# On the volume per atom, lattice parameter c and net spin moment per atom of crystals of space group C2 that contain phosphorus

Calculations with VASP at the PBE level furnish the volume per atom, lattice parameter c and net spin moment per atom of the 8 crystals of space group C2 that contain phosphorus collected in the following table. The mean atomic mass depends only on the formula and is therefore not a calculated quantity.

| crystal | volume per atom (Å³) | mean atomic mass (u) | c (Å) | net moment per atom (μB) |
|---|---|---|---|---|
| NaCrP2S7 | 24.91 | 32.85 | 6.679 | 0.273 |
| NaFeP2S7 | 24.13 | 33.20 | 6.645 | 0.091 |
| Nb2CrP | 15.10 | 67.20 | 9.890 | 0.000 |
| Cr2PtP | 13.12 | 82.51 | 9.455 | 0.000 |
| V3Co3AsP | 12.31 | 54.44 | 8.942 | 0.132 |
| Mn3Cr3P2 | 11.24 | 47.84 | 9.001 | 0.000 |
| Mn6BP | 10.35 | 46.43 | 8.578 | 0.000 |
| Co6BP | 10.00 | 49.42 | 8.370 | 0.789 |

In most cases, the crystal with the larger net spin moment per atom of a given pair is the one with the smaller lattice parameter c. The tendency does not hold for Co6BP and NaFeP2S7. Although the net spin moment per atom of Co6BP is larger (0.789 μB as against 0.091 μB), its lattice parameter c of 8.370 Å is larger than the 6.645 Å of NaFeP2S7.